The band gap and density given here for 12 crystals that contain selenium come from RPBE calculations in SIESTA. Mean atomic mass is derived from composition and is not a calculated result.

| crystal | structure | band gap (eV) | mean atomic mass (u) | density (g/cm³) |
|---|---|---|---|---|
| Hg2TeSe | P-4m2 | 0.00 | 151.94 | 7.459 |
| Zn2Hg2SeS3 | Pm | 0.41 | 88.39 | 5.897 |
| ZnCd5Se5S | Pm | 0.70 | 87.86 | 5.056 |
| Cd3SeC | Pmmm | 0.00 | 85.64 | 6.262 |
| Nb2Se5 | I4/mmm | 0.00 | 82.95 | 3.290 |
| Mg2ZnCdSe4 | P4mm | 0.37 | 67.79 | 5.042 |
| Zn2SeS | P-4m2 | 1.72 | 60.45 | 4.464 |
| MgSe | zinc blende | 2.67 | 51.64 | 3.037 |
| Mg4Se3S | R3m | 2.65 | 45.77 | 2.782 |
| Mg2SeS | P-4m2 | 2.90 | 39.91 | 2.538 |
| ZnSeO4 | Cmcm | 1.42 | 34.72 | 4.320 |
| CuSeO4 | Cmcm | 0.00 | 34.42 | 4.334 |

The 4 crystals that contain magnesium have a mean band gap of 2.15 eV, the others one of 0.53 eV. Where the band gap is larger, the density is mostly lower. The tendency fails for ZnCd5Se5S compared with Nb2Se5: band gap 0.70 eV against 0.00 eV, yet density 5.056 g/cm³ against 3.290 g/cm³, so its density is higher despite its larger band gap. Likewise, the band gap of Zn2Hg2SeS3 is larger than that of CuSeO4 (0.41 eV against 0.00 eV), while its density is higher (5.897 g/cm³ against 4.334 g/cm³).

Band gaps calculated with RPBE are usually smaller than measured ones.